## Calculated net spin moment per atom, Fermi velocity and density of states near the Fermi level of crystals of space group F-43m

All entries in the table below, the net spin moment per atom, Fermi velocity and density of states near the Fermi level of 8 crystals of space group F-43m, are results of calculations with revTPSS performed in VASP. All structures were first relaxed with PBEsol and then used as they were.

```
crystal   net moment per atom (μB)  mean Fermi velocity (×10⁵ m/s)  DOS within 0.2 eV of the Fermi level (states/eV per atom)
MnNiRhGe                     1.055                            3.66                                                      0.772
MnCoNiGe                     1.272                            3.05                                                      0.837
Fe2NiSi                      1.222                            3.26                                                      0.771
MnInNiPd                     1.073                            5.88                                                      0.559
MnInNiIr                     1.162                            4.13                                                      0.567
MnNiPdGe                     1.016                            5.19                                                      0.530
MnInNiPt                     1.078                            5.60                                                      0.580
MnInNiAu                     1.037                            6.25                                                      0.527
```

The net spin moment per atom is largest for MnCoNiGe (1.272 μB) and smallest for MnNiPdGe (1.016 μB). As a rule, crystals with a higher density of states near the Fermi level also tend to have a larger net spin moment per atom, though the tendency is not strict. One exception is MnNiRhGe: its density of states near the Fermi level of 0.772 states/eV per atom is higher than that of MnInNiIr (0.567 states/eV per atom), but its net spin moment per atom, 1.055 μB, is smaller than the 1.162 μB of MnInNiIr.